### Crystals of space group Fmmm: transverse speed of sound and maximum zone-centre phonon frequency without LO shift

The values in the table are not measured but calculated: transverse speed of sound and maximum zone-centre phonon frequency without LO shift for 19 crystals of space group Fmmm, obtained with PET-OMat-S in UPET 0.3.1.

```json
[
  {"crystal": "Mn7FeNi8", "transverse speed of sound (km/s)": 2.350, "max. phonon at Γ, no LO shift (cm⁻¹)": 266.5},
  {"crystal": "Rb2Bi3", "transverse speed of sound (km/s)": 1.027, "max. phonon at Γ, no LO shift (cm⁻¹)": 113.0},
  {"crystal": "Mn2Fe3", "transverse speed of sound (km/s)": 3.030, "max. phonon at Γ, no LO shift (cm⁻¹)": 295.4},
  {"crystal": "Co7Ir", "transverse speed of sound (km/s)": 2.925, "max. phonon at Γ, no LO shift (cm⁻¹)": 243.7},
  {"crystal": "W6Mo", "transverse speed of sound (km/s)": 2.801, "max. phonon at Γ, no LO shift (cm⁻¹)": 231.8},
  {"crystal": "Ta6W", "transverse speed of sound (km/s)": 1.586, "max. phonon at Γ, no LO shift (cm⁻¹)": 161.2},
  {"crystal": "TaW4", "transverse speed of sound (km/s)": 2.502, "max. phonon at Γ, no LO shift (cm⁻¹)": 204.8},
  {"crystal": "WMo6", "transverse speed of sound (km/s)": 3.186, "max. phonon at Γ, no LO shift (cm⁻¹)": 247.5},
  {"crystal": "CoNiB", "transverse speed of sound (km/s)": 3.668, "max. phonon at Γ, no LO shift (cm⁻¹)": 504.6},
  {"crystal": "Co7Pd", "transverse speed of sound (km/s)": 3.019, "max. phonon at Γ, no LO shift (cm⁻¹)": 261.4},
  {"crystal": "Fe3Ni2", "transverse speed of sound (km/s)": 2.686, "max. phonon at Γ, no LO shift (cm⁻¹)": 302.0},
  {"crystal": "Fe4Ni", "transverse speed of sound (km/s)": 2.679, "max. phonon at Γ, no LO shift (cm⁻¹)": 295.5},
  {"crystal": "Co7Rh", "transverse speed of sound (km/s)": 3.042, "max. phonon at Γ, no LO shift (cm⁻¹)": 253.3},
  {"crystal": "ZrMoSi", "transverse speed of sound (km/s)": 3.659, "max. phonon at Γ, no LO shift (cm⁻¹)": 420.3},
  {"crystal": "TaNb2", "transverse speed of sound (km/s)": 1.116, "max. phonon at Γ, no LO shift (cm⁻¹)": 163.1},
  {"crystal": "Ta2NbAl9", "transverse speed of sound (km/s)": 3.880, "max. phonon at Γ, no LO shift (cm⁻¹)": 377.7},
  {"crystal": "CoRuB", "transverse speed of sound (km/s)": 2.814, "max. phonon at Γ, no LO shift (cm⁻¹)": 518.6},
  {"crystal": "MnFe2", "transverse speed of sound (km/s)": 3.097, "max. phonon at Γ, no LO shift (cm⁻¹)": 278.4},
  {"crystal": "Nb6W", "transverse speed of sound (km/s)": 1.578, "max. phonon at Γ, no LO shift (cm⁻¹)": 196.1}
]
```

In this set, no crystal has a transverse speed of sound above that of Ta2NbAl9 (3.880 km/s), and none has one below that of Rb2Bi3 (1.027 km/s). Crystals with a higher transverse speed of sound mostly have a higher maximum zone-centre phonon frequency without LO shift as well.

A case that runs against it is WMo6, whose transverse speed of sound of 3.186 km/s exceeds the 2.686 km/s of Fe3Ni2, while its maximum zone-centre phonon frequency without LO shift of 247.5 cm⁻¹ is lower than the value for Fe3Ni2, 302.0 cm⁻¹. Likewise, Co7Rh and Fe4Ni do not follow the tendency. For Co7Rh we find a transverse speed of sound of 3.042 km/s and a maximum zone-centre phonon frequency without LO shift of 253.3 cm⁻¹, for Fe4Ni a transverse speed of sound of 2.679 km/s and a maximum zone-centre phonon frequency without LO shift of 295.5 cm⁻¹. So Co7Rh has the higher transverse speed of sound, while its maximum zone-centre phonon frequency without LO shift is lower. An almost equal transverse speed of sound does not guarantee a similar maximum zone-centre phonon frequency without LO shift. W6Mo and CoRuB have transverse speeds of sound of 2.801 km/s and 2.814 km/s, yet maximum zone-centre phonon frequencies without LO shift of 231.8 cm⁻¹ and 518.6 cm⁻¹.